Crystals that contain cadmium: mean nearest-neighbour distance and band gap

In this exercise we examine 11 crystals that contain cadmium. The table reports their mean nearest-neighbour distance and band gap, each calculated with PBE as implemented in GPAW.

| crystal | structure | mean nearest-neighbour distance (Å) | band gap (eV) |
|---|---|---|---|
| MgZn6CdS8 | P-42m | 2.382 | 1.951 |
| Cd3Te2S | Cm | 2.684 | 0.271 |
| Cd3CoNi3Ag | P4mm | 2.602 | 0.000 |
| Cd8Te6SeS | Pmm2 | 2.743 | 0.457 |
| HgCdTe2 | R3m | 2.864 | 0.000 |
| SrCdGe | P-6m2 | 2.946 | 0.000 |
| MgCd2 | cubic Laves | 3.050 | 0.000 |
| CdAg2Ge | Heusler | 2.925 | 0.000 |
| AlCd2 | I4/mmm | 3.046 | 0.000 |
| MgCdW2O8 | P2 | 1.902 | 3.132 |
| AlCd2Ag | F-43m | 2.963 | 0.000 |

A larger band gap is generally accompanied by a smaller mean nearest-neighbour distance in this table. One exception is Cd8Te6SeS. Its band gap of 0.457 eV exceeds the 0.000 eV of Cd3CoNi3Ag, while its mean nearest-neighbour distance, at 2.743 Å, is larger than that of Cd3CoNi3Ag, at 2.602 Å. The mean nearest-neighbour distance ranges from 1.902 Å for MgCdW2O8 to 3.050 Å for MgCd2.